Density of states near the Fermi level, work function and surface energy, computed for films that contain yttrium

The following table gives density of states near the Fermi level, work function and surface energy for 16 films that contain yttrium, as calculated by SIESTA at the PBE level.

```json
[
  {"crystal": "YCo2B2(101)", "crystal structure": "I4/mmm", "film": "13.3 Å", "DOS within 0.2 eV of the Fermi level (states/eV per atom)": 0.469, "work function (eV)": 4.6, "surface energy (J/m²)": 2.6},
  {"crystal": "YAuSn(10-10)", "crystal structure": "P6_3mc", "film": "8.2 Å", "DOS within 0.2 eV of the Fermi level (states/eV per atom)": 0.495, "work function (eV)": 4.3, "surface energy (J/m²)": 1.3},
  {"crystal": "YNbBe2Si2(11-20)", "crystal structure": "P-3m1", "film": "7.5 Å", "DOS within 0.2 eV of the Fermi level (states/eV per atom)": 0.528, "work function (eV)": 4.0, "surface energy (J/m²)": 1.8},
  {"crystal": "LiYGa4(11-20)", "crystal structure": "P-6m2", "film": "6.5 Å", "DOS within 0.2 eV of the Fermi level (states/eV per atom)": 0.631, "work function (eV)": 4.0, "surface energy (J/m²)": 1.1},
  {"crystal": "YTaGa6(100)", "crystal structure": "I4mm", "film": "10.0 Å", "DOS within 0.2 eV of the Fermi level (states/eV per atom)": 0.432, "work function (eV)": 3.8, "surface energy (J/m²)": 1.1},
  {"crystal": "YCd2(11-20)", "crystal structure": "P6/mmm", "film": "12.4 Å", "DOS within 0.2 eV of the Fermi level (states/eV per atom)": 0.993, "work function (eV)": 3.5, "surface energy (J/m²)": 1.1},
  {"crystal": "YPb3(111)", "crystal structure": "Cu3Au type", "film": "14.1 Å", "DOS within 0.2 eV of the Fermi level (states/eV per atom)": 0.629, "work function (eV)": 3.4, "surface energy (J/m²)": 0.4},
  {"crystal": "YInAg(110)", "crystal structure": "I4mm", "film": "4.9 Å", "DOS within 0.2 eV of the Fermi level (states/eV per atom)": 0.717, "work function (eV)": 3.2, "surface energy (J/m²)": 0.8},
  {"crystal": "YRuBi(110)", "crystal structure": "half-Heusler", "film": "4.7 Å", "DOS within 0.2 eV of the Fermi level (states/eV per atom)": 0.906, "work function (eV)": 3.0, "surface energy (J/m²)": 0.9},
  {"crystal": "Y3Ag2(100)", "crystal structure": "P4/mbm", "film": "12.5 Å", "DOS within 0.2 eV of the Fermi level (states/eV per atom)": 1.141, "work function (eV)": 2.8, "surface energy (J/m²)": 1.1},
  {"crystal": "YNi(010)", "crystal structure": "Pnma", "film": "6.1 Å", "DOS within 0.2 eV of the Fermi level (states/eV per atom)": 0.713, "work function (eV)": 2.8, "surface energy (J/m²)": 1.5},
  {"crystal": "YCu(110)", "crystal structure": "CsCl type", "film": "7.4 Å", "DOS within 0.2 eV of the Fermi level (states/eV per atom)": 0.868, "work function (eV)": 2.6, "surface energy (J/m²)": 1.3},
  {"crystal": "YAlPd(10-10)", "crystal structure": "P-62m", "film": "12.4 Å", "DOS within 0.2 eV of the Fermi level (states/eV per atom)": 0.753, "work function (eV)": 2.5, "surface energy (J/m²)": 1.5},
  {"crystal": "YHfCoNi(010)", "crystal structure": "Pmc2_1", "film": "10.3 Å", "DOS within 0.2 eV of the Fermi level (states/eV per atom)": 0.841, "work function (eV)": 2.4, "surface energy (J/m²)": 1.6},
  {"crystal": "La3Y(0001)", "crystal structure": "P6_3/mmc", "film": "9.0 Å", "DOS within 0.2 eV of the Fermi level (states/eV per atom)": 2.282, "work function (eV)": 2.3, "surface energy (J/m²)": 0.9},
  {"crystal": "LaY(11-20)", "crystal structure": "R3m", "film": "5.5 Å", "DOS within 0.2 eV of the Fermi level (states/eV per atom)": 1.987, "work function (eV)": 2.0, "surface energy (J/m²)": 1.1}
]
```

The largest value of density of states near the Fermi level belongs to La3Y(0001) (2.282 states/eV per atom), the smallest to YTaGa6(100) (0.432 states/eV per atom). In most cases, the higher the density of states near the Fermi level, the smaller the work function. YCd2(11-20) and YNi(010) do not follow this tendency. The density of states near the Fermi level of YCd2(11-20) is higher (0.993 states/eV per atom vs. 0.713 states/eV per atom), yet its work function is larger than that of YNi(010) (3.5 eV vs. 2.8 eV).